Table of surface energy, electron affinity, minimum direct gap and mean nearest-neighbour distance: films with (100) faces

For 13 films with (100) faces, surface energy, electron affinity, minimum direct gap and mean nearest-neighbour distance were calculated with PBE in the unnamed plane-wave code, and the table gives the results.

<table>
<tr><th>crystal</th><th>crystal structure</th><th>film</th><th>surface energy (J/m²)</th><th>electron affinity (eV)</th><th>minimum direct gap (eV)</th><th>mean nearest-neighbour distance (Å)</th></tr>
<tr><td>CsAuBr3(100)</td><td>I4/mmm</td><td>7.9 Å</td><td>0.08</td><td>4.946</td><td>1.4</td><td>2.74</td></tr>
<tr><td>B2Te5(100)</td><td>I4/m</td><td>16.0 Å</td><td>0.17</td><td>4.352</td><td>0.8</td><td>2.36</td></tr>
<tr><td>CuAsS(100)</td><td>Pnma</td><td>5.7 Å</td><td>0.33</td><td>4.285</td><td>0.2</td><td>2.24</td></tr>
<tr><td>LaClO(100)</td><td>P4/nmm</td><td>4.1 Å</td><td>0.37</td><td>2.294</td><td>4.7</td><td>2.52</td></tr>
<tr><td>Ga6Sb2AsP3(100)</td><td>C2</td><td>12.3 Å</td><td>0.48</td><td>4.028</td><td>0.8</td><td>2.44</td></tr>
<tr><td>Ga2InAs3(100)</td><td>Imm2</td><td>10.2 Å</td><td>0.50</td><td>4.099</td><td>0.8</td><td>2.51</td></tr>
<tr><td>TaVO5(100)</td><td>Pmn2_1</td><td>9.4 Å</td><td>0.55</td><td>4.931</td><td>1.7</td><td>1.76</td></tr>
<tr><td>Ba2PdO3(100)</td><td>Immm</td><td>3.9 Å</td><td>0.56</td><td>1.270</td><td>0.9</td><td>2.21</td></tr>
<tr><td>ZrSO(100)</td><td>P4/nmm</td><td>9.0 Å</td><td>0.73</td><td>4.339</td><td>1.6</td><td>2.30</td></tr>
<tr><td>HfGeO4(100)</td><td>Cmmm</td><td>9.9 Å</td><td>0.89</td><td>7.026</td><td>0.6</td><td>1.92</td></tr>
<tr><td>ZnSiO3(100)</td><td>C2/m</td><td>5.0 Å</td><td>1.10</td><td>4.463</td><td>2.1</td><td>1.77</td></tr>
<tr><td>Al2O3(100)</td><td>Pbcn</td><td>7.1 Å</td><td>1.23</td><td>2.122</td><td>4.0</td><td>1.83</td></tr>
<tr><td>ZrO2(100)</td><td>P4_2/nmc</td><td>9.1 Å</td><td>1.33</td><td>2.185</td><td>3.1</td><td>2.06</td></tr>
</table>

Where the mean nearest-neighbour distance is larger, the surface energy is mostly lower. An exception is ZrO2(100). Its mean nearest-neighbour distance, 2.06 Å, is larger than that of TaVO5(100), 1.76 Å, but its surface energy, 1.33 J/m², is higher than the 0.55 J/m² of TaVO5(100). Of all entries, CsAuBr3(100) has the largest mean nearest-neighbour distance (2.74 Å) and TaVO5(100) the smallest (1.76 Å).